The following table summarises calculated band gaps for 10 crystals of space group R3 that contain oxygen, obtained with HSE06 in the unnamed plane-wave code. The crystal structures used here had been relaxed beforehand with PBEsol. The mean atomic mass listed in the table is obtained from the formula, not from the calculations.

```
crystal	mean atomic mass (u)	band gap (eV)
Mg2CdHg3O6	71.57	0.73
Ni3TeO6	39.97	2.42
Li2NbBiO6	41.18	2.85
Ti2CoNiO6	30.94	3.35
Li4TaNb2BiO12	39.77	3.40
ScFeBi2O6	61.48	3.49
ScAl2BiO6	40.39	4.13
Al2GaInO6	33.45	4.97
Li2TaNbO6	38.37	5.06
La4Y2O9	58.50	5.50
```

The band gap ranges from 0.73 eV for Mg2CdHg3O6 to 5.50 eV for La4Y2O9. Neither a rising nor a falling tendency of the band gap with the mean atomic mass can be made out in these data.